## Formation energy, density and net spin moment per atom of crystals of three elements

13 crystals of three elements. Columns: formation energy, density and net spin moment per atom. Values calculated with PBEsol, run in VASP 6.6.1. Mean atomic mass: taken from the formula, not computed.

```
crystal            mean atomic mass (u)  formation energy (eV/atom)  density (g/cm³)  net moment per atom (μB)
MnCoB2 (Pmn2_1)                      34                      -0.485             7.21                      0.47
K3MoCl6 (Fm-3m)                      43                      -1.516             2.38                      0.30
VWO5 (Amm2)                          45                      -2.226             6.00                      0.11
FePdB2 (Imma)                        46                      -0.186             8.57                      0.19
CoNi2Ru (P-6m2)                      69                       0.134            10.16                      0.65
Co6Cu5Ru3 (P3m1)                     70                       0.151            10.05                      0.54
Li2Mn3Te4 (Cm)                       77                      -0.222             4.99                      1.59
MgMnTe2 (Cm)                         84                      -0.375             4.42                      0.00
MnCo2Pd5 (Cmmm)                      88                       0.010            10.82                      1.14
Co3Ag3Sn2 (Pm)                       92                       0.214            10.09                      0.41
EuPdGe3 (I4mm)                       95                      -0.662             8.10                      1.35
Fe2CoPt2 (I4mm)                     112                      -0.115            14.64                      1.62
SmFe2Pb2 (I4/mmm)                   135                       0.178            10.37                      2.13
```

- Range of formation energy: from -2.226 eV/atom for VWO5 to 0.214 eV/atom for Co3Ag3Sn2.
- In most rows a higher formation energy goes with a higher density.
- Exception: Co3Ag3Sn2 has the higher formation energy (0.214 eV/atom vs -0.115 eV/atom for Fe2CoPt2), but its density is lower (10.09 g/cm³ vs 14.64 g/cm³).
- Crystals that contain cobalt: 6, mean formation energy -0.015 eV/atom. All others: mean -0.716 eV/atom.